This report covers 9 films that contain sulfur. Their band gap and mean nearest-neighbour distance were obtained from PBE calculations carried out in CP2K 2026.2 and are given in the following table.

| crystal | crystal structure | film | band gap (eV) | mean nearest-neighbour distance (Å) |
|---|---|---|---|---|
| Al2CS(11-20) | R3m | 10.4 Å | 0.905 | 2.009 |
| Ni3S2(10-11) | R32 | 4.1 Å | 0.000 | 2.218 |
| CoMo2S4(001) | C2/m | 10.8 Å | 0.000 | 2.273 |
| NiS(110) | rock salt | 13.2 Å | 0.000 | 2.294 |
| ZnHgS2(11-20) | P3m1 | 3.9 Å | 2.293 | 2.333 |
| TiVS2(010) | – | 12 Å, Ti at the surface | 0.000 | 2.338 |
| Ca3Se2S(11-20) | P-6m2 | 8.2 Å | 2.313 | 2.802 |
| YPbPS(110) | P4/mmm | 11.6 Å | 0.000 | 2.817 |
| Sn2SeS(11-20) | R-3m | 6.3 Å | 0.000 | 2.864 |

The largest mean nearest-neighbour distance in the table belongs to Sn2SeS(11-20) (2.864 Å), the smallest to Al2CS(11-20) (2.009 Å). The values of mean nearest-neighbour distance and band gap do not appear to be related in any systematic way here. ZnHgS2(11-20) and TiVS2(010) have nearly the same mean nearest-neighbour distance (2.333 Å and 2.338 Å) but clearly different values of band gap (2.293 eV and 0.000 eV).